We calculated the formation energy, volume per atom and density of 10 crystals that contain selenium with rev-vdW-DF2, running the calculations in VASP 6.6.1. The table gathers the results. The mean atomic mass in the table is not a result of the calculations. It follows directly from the chemical formula.

```
crystal             formation energy (eV/atom)  volume per atom (Å³)  density (g/cm³)  mean atomic mass (u)
Au2Rh2SeC (P4mm)                         0.660                  16.6           11.546                   115
Re2W2Te7Se (Pm)                         −0.064                  25.2            9.387                   143
PdReTe2Se2 (Pm)                         −0.069                  22.7            8.612                   118
FePSe3 (C2/m)                           −0.160                  19.9            5.408                    65
ZrPd4Te5Se5 (P3m1)                      −0.412                  23.2            7.385                   103
WMoTeSe3 (P3m1)                         −0.490                  21.7            8.215                   107
ScGe2BiSe5 (R3m)                        −0.661                  25.4            5.777                    88
TiSn2Se2S4 (P3m1)                       −0.722                  22.8            4.634                    63
Sc3BiTe4Se2 (R3m)                       −1.077                  28.9            5.819                   101
TiPbSeO2 (Pmm2)                         −1.806                  18.0            6.754                    73
```

For formation energy, the table runs from −1.806 eV/atom for TiPbSeO2 up to 0.660 eV/atom for Au2Rh2SeC. A crystal with a higher formation energy will, more often than not, also have a higher mean atomic mass. FePSe3 and Sc3BiTe4Se2 run against this tendency. FePSe3 has the higher formation energy of the two (−0.160 eV/atom and −1.077 eV/atom), while its mean atomic mass is lower (65 u and 101 u).